The following table gives calculated band gaps for 7 crystals that contain arsenic. The calculations used PBEsol as implemented in FLEUR. The column for mean atomic mass reflects only the formula of each crystal, not any calculated property.

<table>
<tr><th>crystal</th><th>structure</th><th>band gap (eV)</th><th>mean atomic mass (u)</th></tr>
<tr><td>Li2MgZnAs2</td><td>P-4m2</td><td>1.01</td><td>42.23</td></tr>
<tr><td>GaAuAsP</td><td>P3m1</td><td>0.00</td><td>93.15</td></tr>
<tr><td>AlGa5SbAs5</td><td>P3m1</td><td>0.00</td><td>72.66</td></tr>
<tr><td>BaCdAsF</td><td>P4/nmm</td><td>0.90</td><td>85.92</td></tr>
<tr><td>Al4SbAs2P</td><td>Pmm2</td><td>0.61</td><td>51.31</td></tr>
<tr><td>Ca4As2O</td><td>I4/mmm</td><td>1.10</td><td>46.59</td></tr>
<tr><td>Mn3As</td><td>Pm-3n</td><td>0.00</td><td>59.93</td></tr>
</table>

In most pairs of crystals, the one whose mean atomic mass is higher has the smaller band gap. Take BaCdAsF and Mn3As. The mean atomic mass of BaCdAsF is higher, 85.92 u against 59.93 u, but its band gap, 0.90 eV, is larger than that of Mn3As, 0.00 eV. Measured band gaps are usually larger than those obtained with PBEsol.